### Minimum optical phonon frequency, volume per atom, formation energy and maximum zone-centre phonon frequency without LO shift across crystals that contain lithium

The table below lists the minimum optical phonon frequency, volume per atom, formation energy and maximum zone-centre phonon frequency without LO shift of 13 crystals that contain lithium, all calculated with MACE-MPA-0 in MACE.

| crystal | min. optical phonon at Γ (cm⁻¹) | volume per atom (Å³) | formation energy (eV/atom) | max. phonon at Γ, no LO shift (cm⁻¹) |
|---|---|---|---|---|
| CsLiNb2O6 (R3m) | 102 | 14.44 | -2.45 | 830.1 |
| Li8SiSnO8 (Amm2) | 110 | 10.29 | -2.21 | 829.7 |
| NaLi7O4 (R-3m) | -80 | 13.75 | -1.53 | 792.5 |
| NaLiLa2Sn4O12 (Pm) | 96 | 13.14 | -2.28 | 675.9 |
| LiBSe2 (R3m) | 74 | 18.68 | -0.31 | 663.9 |
| LiScO2 (P4_12_12) | 35 | 13.32 | -2.97 | 618.9 |
| Li4MgCdO4 (C2/m) | 74 | 11.42 | -1.85 | 568.4 |
| LiPbIO (C2/m) | 35 | 26.98 | -1.34 | 539.1 |
| LiAg3Rh2O6 (C2/m) | 81 | 12.87 | -0.83 | 525.0 |
| Li2SnN2 (P-3m1) | 212 | 10.35 | -0.28 | 513.5 |
| SrLiIn3P4 (P-43m) | 51 | 26.76 | -0.43 | 320.6 |
| LiIn (Fd-3m) | 128 | 20.32 | -0.27 | 262.9 |
| Li2Ag2BrCl3 (Pmm2) | -140 | 20.82 | -1.15 | 251.6 |

The formation energy is highest for LiIn (-0.27 eV/atom) and lowest for LiScO2 (-2.97 eV/atom). Maximum zone-centre phonon frequency without LO shift and formation energy broadly run against each other here: a higher maximum zone-centre phonon frequency without LO shift usually comes with a lower formation energy. Compare Li8SiSnO8 and LiScO2. Although Li8SiSnO8 has the higher maximum zone-centre phonon frequency without LO shift (829.7 cm⁻¹, with 618.9 cm⁻¹ for LiScO2), its formation energy is higher, at -2.21 eV/atom against -2.97 eV/atom. With a maximum zone-centre phonon frequency without LO shift of 675.9 cm⁻¹, NaLiLa2Sn4O12 is very near LiBSe2 at 663.9 cm⁻¹. The formation energy is another matter: -2.28 eV/atom against -0.31 eV/atom. Imaginary phonon frequencies are shown in the table as negative values. Any such value means the structure is unstable in the form given.